Logged here are 9 boron interstitials with their maximum atomic spin moment and maximum shift of a host atom, computed at the PBEsol level using VASP.

```
crystal,crystal structure,defect,max. spin moment of an atom (μB),max. shift of a host atom (Å)
Ni,fcc,"B interstitial, cell of 28 atoms",0.609,0.126
Ti2AlCu,P4/mmm,"B interstitial, cell of 33 atoms",0.335,0.166
Fe3Ni,Cu3Au type,"B interstitial, cell of 33 atoms",1.823,0.182
Cr2S3,R-3,"B interstitial, cell of 31 atoms",2.529,0.554
BaB2S4,Cc,"B interstitial, cell of 29 atoms",0.254,0.658
BN,Cmc2_1,"B interstitial, +1.6% biaxial strain in the (11-20) plane, cell of 33 atoms",0.329,0.725
GaBSb2,P-4m2,"B interstitial, cell of 33 atoms",0.122,0.764
AlBP2,P-4m2,"B interstitial, cell of 33 atoms",0.116,0.774
B2O3,P3_121,"B interstitial, cell of 46 atoms",0.246,0.865
```

The largest maximum shift of a host atom in the table belongs to the B interstitial in B2O3 (0.865 Å), and the smallest to the B interstitial in Ni (0.126 Å). Taken across the table, the crystals with the larger maximum shift of a host atom mostly show the smaller maximum atomic spin moment. The B interstitial in Cr2S3 goes against this: its maximum shift of a host atom is larger than that of the B interstitial in Ni (0.554 Å against 0.126 Å), yet its maximum atomic spin moment is larger (2.529 μB against 0.609 μB). Splitting the table, the 5 crystals that contain boron average 0.757 Å in maximum shift of a host atom, and the rest average 0.257 Å.